### Crystals of space group P-1 compared by Poisson's ratio and bulk modulus

The following values of the Poisson's ratio and bulk modulus refer to 15 crystals of space group P-1 and were obtained from SevenNet-0 calculations performed with SevenNet.

<table>
<tr><th>crystal</th><th>Poisson's ratio</th><th>bulk modulus (GPa)</th></tr>
<tr><td>HfSi2GeO8</td><td>0.263</td><td>232.4</td></tr>
<tr><td>Sc8AlGaN10</td><td>0.275</td><td>205.8</td></tr>
<tr><td>SrAs2H4O8</td><td>0.276</td><td>35.7</td></tr>
<tr><td>ZnGe2O5</td><td>0.278</td><td>96.1</td></tr>
<tr><td>Hf2SiGeO8</td><td>0.285</td><td>210.5</td></tr>
<tr><td>ZrHfSn2O8</td><td>0.300</td><td>178.9</td></tr>
<tr><td>KNaGa2O4</td><td>0.312</td><td>113.5</td></tr>
<tr><td>SrGe2O5</td><td>0.326</td><td>110.5</td></tr>
<tr><td>Sr5P3O12</td><td>0.326</td><td>65.0</td></tr>
<tr><td>La2C2BrN4Cl</td><td>0.329</td><td>71.3</td></tr>
<tr><td>Sr4HfNb3O12</td><td>0.337</td><td>158.2</td></tr>
<tr><td>VCrB2</td><td>0.343</td><td>287.3</td></tr>
<tr><td>HfTiTaRuO8</td><td>0.346</td><td>209.8</td></tr>
<tr><td>YNbO4</td><td>0.358</td><td>106.5</td></tr>
<tr><td>Ta2NbMoO8</td><td>0.358</td><td>199.4</td></tr>
</table>

Although the bulk modulus of Sc8AlGaN10 (205.8 GPa) is close to that of HfTiTaRuO8 (209.8 GPa), their Poisson's ratio values, 0.275 and 0.346, are distinctly different. No consistent relation between the bulk modulus and the Poisson's ratio can be seen in these data.

Calculations of this kind do not establish whether all of these crystals can be made, and some of them exist only on paper.